This entry gives the calculated density and volume per atom for 10 crystals that contain phosphorus, obtained with PBE in VASP. The mean atomic mass listed here derives from the formula and needs no calculation.

```
crystal	mean atomic mass (u)	density (g/cm³)	volume per atom (Å³)
AlB2P3 (P3m1)	23.6	2.7	14.5
Li5HfP3 (C2/c)	34.0	3.2	17.6
Ag2PdP2O7 (C2/c)	41.3	4.8	14.4
Sc2Zn2P2C (P-6m2)	42.1	4.1	17.2
Sr2PH (P3m1)	51.8	2.9	29.9
Cu2SnAsP (P4mm)	70.3	5.8	20.2
GaIn2AsP2 (Cm)	72.7	4.7	25.5
Ga2In2SbP3 (Pm)	73.0	4.7	25.7
Ga3In3SbAs4P (Pm)	83.8	5.1	27.1
Zn2HgAsP (P4mm)	87.4	6.5	22.4
```

At 6.5 g/cm³, the density of Zn2HgAsP is the highest in the table. The lowest density belongs to AlB2P3, with 2.7 g/cm³. The table shows a tendency for the mean atomic mass to be higher when the density is higher. Ag2PdP2O7 runs against this trend. Its density is higher than that of Sr2PH (4.8 g/cm³ against 2.9 g/cm³), yet its mean atomic mass is lower (41.3 u against 51.8 u). The lower density of Sr2PH compared with Ag2PdP2O7 comes from the volume per atom, 29.9 Å³ against 14.4 Å³. This outweighs the heavier atoms of Sr2PH. Cu2SnAsP and Ga2In2SbP3 also break the tendency. The density of Cu2SnAsP is higher (5.8 g/cm³ against 4.7 g/cm³), but its mean atomic mass is lower, at 70.3 u against 73.0 u. Ga2In2SbP3 has the heavier atoms, yet Cu2SnAsP has the higher density. The reason is the larger volume per atom of Ga2In2SbP3, 25.7 Å³ compared with 20.2 Å³. The mean density is 5.5 g/cm³ for the 4 crystals that contain arsenic and 3.7 g/cm³ for all other entries.